The following table holds calculated work function and net spin moment per atom for 17 films that contain iron. The calculations used PBE and were run in CP2K. The crystal structures had been relaxed beforehand with PBEsol.

```
crystal          crystal structure                     film  work function (eV)  net moment per atom (μB)
MnFeCo(010)                      –   8 Å, Mn at the surface               3.862                     2.466
Fe2B(101)                   I4/mcm                    6.4 Å               3.939                     1.435
MgFeRh2(110)                     –   8 Å, Mg at the surface               4.157                     1.146
Fe2Ni3PdB3(010)                  –   8 Å, Pd at the surface               4.172                     0.485
Fe2Co(010)                    Fmmm                    4.0 Å               4.268                     2.434
AlFeCo(010)                      –   8 Å, Al at the surface               4.478                     1.222
Fe3Ni2(001)                   Immm                    6.6 Å               4.488                     1.959
Fe3Sn(0001)                      –   8 Å, Sn at the surface               4.505                     1.768
FeMo(010)                     Cmme                    8.3 Å               4.539                     1.156
Al2Fe3Ni5(101)                   –  10 Å, Al at the surface               4.567                     0.983
Fe2Ni(100)                    C2/m                    6.1 Å               4.610                     2.031
Fe3Ge(111)              Cu3Au type                    6.2 Å               4.632                     1.704
GaFe6Sn(0001)                    –   8 Å, Ga at the surface               4.643                     1.767
FePt(110)                        –  11 Å, Fe at the surface               4.739                     1.704
FeCo(010)                        –   8 Å, Fe at the surface               4.766                     2.269
FeB(001)                      Cmcm                    5.9 Å               4.948                     0.791
Fe2NiPt(110)                  Pmmm                    6.4 Å               4.962                     1.727
```

No crystal here exceeds MnFeCo(010) in net spin moment per atom, and none falls below Fe2Ni3PdB3(010). The net spin moment per atom does not follow the work function in any recognisable way within this table. The mean net spin moment per atom is 0.904 μB for the 3 crystals that contain boron and 1.738 μB for the others. For Al2Fe3Ni5(101) and Fe2Ni(100), the work function is almost the same (4.567 eV and 4.610 eV), while the net spin moment per atom is 0.983 μB for the first and 2.031 μB for the second.